**Crystals of three elements, computed degree of spin polarisation near the Fermi level, density of states near the Fermi level and maximum atomic spin moment**

The table below lists the degree of spin polarisation near the Fermi level, density of states near the Fermi level and maximum atomic spin moment of 10 crystals of three elements, calculated with r2SCAN in the unnamed plane-wave code. The geometries were not relaxed in these calculations but taken from an earlier relaxation with PBEsol.

\begin{tabular}{lrrrr}
\hline
crystal & structure & degree of spin polarisation (\%) & DOS within 0.2 eV of the Fermi level (states/eV per atom) & max. spin moment of an atom (μB) \\
\hline
FeCoNi & P3m1 & 72 & 0.95 & 2.82 \\
FeCo2Pt & Pmmm & 67 & 0.81 & 2.95 \\
CoNiB & Ima2 & 51 & 0.73 & 1.27 \\
MnCdBi2 & P4/nmm & 23 & 0.64 & 3.92 \\
FeMoSi2 & P2\_1 & 35 & 0.55 & 1.83 \\
NbMnGa2 & Pmn2\_1 & 9 & 0.53 & 3.02 \\
MnCrAs2 & Pnnm & 21 & 0.48 & 3.28 \\
TiTaO4 & Cmmm & 73 & 0.45 & 0.40 \\
Hf2TiSe6 & Immm & 54 & 0.36 & 0.74 \\
BaRuO3 & cubic perovskite & 52 & 0.25 & 1.17 \\
\hline
\end{tabular}

MnCdBi2 shows the largest maximum atomic spin moment, 3.92 μB, whereas TiTaO4 shows the smallest, 0.40 μB. There is a general tendency for the degree of spin polarisation near the Fermi level to be lower in crystals whose maximum atomic spin moment is larger.

Comparing FeCoNi with BaRuO3 gives a counterexample. The maximum atomic spin moment is larger for FeCoNi (2.82 μB against 1.17 μB), while the degree of spin polarisation near the Fermi level is higher (72 % against 52 %). Another exception concerns FeCo2Pt and CoNiB. Of the two, FeCo2Pt has the larger maximum atomic spin moment, 2.95 μB as opposed to 1.27 μB. Its degree of spin polarisation near the Fermi level, however, is higher than that of CoNiB, at 67 % against 51 %.